### Computed density of states near the Fermi level, volume per atom and formation energy of crystals of space group I4/mmm that contain indium

The table lists 6 crystals of space group I4/mmm that contain indium. For each, it gives the density of states near the Fermi level, volume per atom and formation energy. The values were calculated with PBE in VASP.

```
crystal,DOS within 0.2 eV of the Fermi level (states/eV per atom),volume per atom (Å³),formation energy (eV/atom)
InAg3,0.310,19.0,-0.0447
InAu2Sb2,0.354,26.7,0.0398
In4Cu,0.403,23.6,0.0579
AlIn2,0.477,24.0,0.1197
ZrIn8,0.723,25.5,0.0237
In2Co,0.769,19.2,0.2016
```

The formation energy was highest for In2Co (0.2016 eV/atom) and lowest for InAg3 (-0.0447 eV/atom). A higher density of states near the Fermi level generally went with a higher formation energy. This was a tendency, not a strict rule. The tendency failed for ZrIn8 and In4Cu. ZrIn8 had a higher density of states near the Fermi level (0.723 states/eV per atom against 0.403 states/eV per atom). But its formation energy of 0.0237 eV/atom was lower than the 0.0579 eV/atom of In4Cu.